The table that follows gives calculated values of elastic constant C33 and elastic constant C12 for 14 crystals that contain carbon. All calculations were run in MACE with MACE-MPA-0.

```
crystal    structure  C33 (GPa)  C12 (GPa)
CaPCN            R3m      99.85      25.80
CuSeCN           R3m     154.18      32.63
Al2TeC         I-42d      94.13      56.92
Hf2Si3C5         R3m     233.15      77.92
NiP4C3         I-42m     148.79     103.24
LaAl2C        P6_222     136.11     108.30
TiCrC            R3m     159.69     123.47
Si7GeC8          R3m     503.31     133.76
Nb3AlC2     P6_3/mmc     363.48     142.59
Ti5NbC3N3       P3m1     471.68     173.75
TaVMoC3         P3m1     544.24     220.34
Hf2Ta3C5      I4/mmm     697.95     222.06
ZrW4C5         P-6m2     729.70     259.06
LaScB4C4        P4/m     227.88     276.32
```

The table shows a general tendency for the elastic constant C12 to rise with the elastic constant C33, even if individual crystals depart from it. The tendency is not without exceptions. Thus Si7GeC8 has a higher elastic constant C33 than LaScB4C4 (503.31 GPa against 227.88 GPa), yet its elastic constant C12 is lower: 133.76 GPa compared with 276.32 GPa.